# Summary of substitution energy and distance to the site's neighbours for cadmium-doped crystals

The table lists the substitution energy and distance to the site's neighbours of 8 cadmium-doped crystals, calculated with MACE-MPA-0 in MACE 0.3.16.

```
crystal  crystal structure                      defect  substitution energy (eV)  mean distance to neighbours (Å)
Zn2Al7               P-31m  Cd-doped, cell of 27 atoms                      0.42                             2.90
InBr                  Cmcm  Cd-doped, cell of 24 atoms                      0.67                             3.26
NaSn5              P-42_1m  Cd-doped, cell of 24 atoms                      0.77                             3.75
PtSi                  Pnma  Cd-doped, cell of 32 atoms                      0.88                             2.75
AlFe3                Fm-3m  Cd-doped, cell of 32 atoms                      2.28                             2.60
La2O3                P-3m1  Cd-doped, cell of 45 atoms                      6.15                             2.70
ScIn3O6                 R3  Cd-doped, cell of 40 atoms                      6.72                             2.33
YAlO3                 R-3c  Cd-doped, cell of 40 atoms                      7.81                             2.18
```

The substitution energy ranged from 0.42 eV for Cd-doped Zn2Al7 to 7.81 eV for Cd-doped YAlO3. Crystals with a higher substitution energy mostly had a smaller distance to the site's neighbours. Cd-doped NaSn5 and Cd-doped Zn2Al7 went against this. Cd-doped NaSn5 had the higher substitution energy, 0.77 eV against 0.42 eV, but its distance to the site's neighbours, 3.75 Å, was larger than the 2.90 Å of Cd-doped Zn2Al7. For the crystals that contain oxygen, 3 in all, the mean substitution energy came to 6.89 eV. The others averaged 1.00 eV.

Energies were computed for neutral defects, with the pure elements as the reference for exchanged atoms.